**Table of distance to the site's neighbours, substitution energy, gap between filled and empty levels and change in volume per atom for point defects in crystals that contain oxygen**

This table reports calculated distance to the site's neighbours, substitution energy, gap between filled and empty levels and change in volume per atom for 14 point defects in crystals that contain oxygen. The calculations were made with r2SCAN in the unnamed plane-wave code.

| crystal | crystal structure | defect | mean distance to neighbours (Å) | substitution energy (eV) | gap between filled and empty levels (eV) | change in volume (%) |
|---|---|---|---|---|---|---|
| Bi2TeO2 | I4/mmm | Sb-doped, cell of 25 atoms | 3.75 | 1.6 | 0.000 | 0.791 |
| CaO | rock salt | H-doped, cell of 54 atoms | 2.50 | 6.7 | 0.000 | 0.211 |
| Mg2ZnCdO4 | P4/mmm | Cl-doped, cell of 32 atoms | 2.45 | 4.5 | 0.000 | 5.992 |
| Ca4P2O | I4/mmm | N-doped, cell of 35 atoms | 2.26 | 5.2 | 0.000 | 0.677 |
| ZnAg2SiO4 | Pc | Hg-doped, cell of 32 atoms | 2.23 | 3.1 | 0.728 | 2.100 |
| Ti4Bi2O11 | C2/m | P-doped, cell of 34 atoms | 2.21 | 7.1 | 0.477 | 5.325 |
| Sr2SnO4 | Cmce | Bi-doped, cell of 28 atoms | 2.20 | 3.5 | 0.316 | 3.822 |
| InBiO3 | R3c | Ga-doped, cell of 40 atoms | 2.05 | −0.3 | 3.466 | −1.784 |
| AlGaO3 | R-3 | Co-doped, cell of 40 atoms | 2.02 | 3.0 | 0.000 | 0.156 |
| ZnSb2O4 | P4_2/mbc | B-doped, cell of 28 atoms | 1.98 | 0.6 | 0.000 | −6.003 |
| PbO2 | Pbcn | Al-doped, cell of 24 atoms | 1.94 | −3.5 | 0.000 | −4.184 |
| SiO2 | P3_221 | Sn-doped, cell of 27 atoms | 1.92 | 5.0 | 4.897 | 4.384 |
| InCu7O4 | C2/m | N-doped, cell of 24 atoms | 1.81 | 2.8 | 0.000 | −1.786 |
| YScSi2O7 | C2 | Al-doped, cell of 33 atoms | 1.75 | 2.7 | 0.527 | 1.646 |

The table shows a general trend of larger changes in volume per atom in crystals with higher substitution energies. H-doped CaO does not fit this tendency: its substitution energy is higher than that of Hg-doped ZnAg2SiO4 (6.7 eV against 3.1 eV), yet its change in volume per atom is smaller (0.211 % against 2.100 %). All defects considered here are neutral. Their energies are given for atoms exchanged with the pure elements.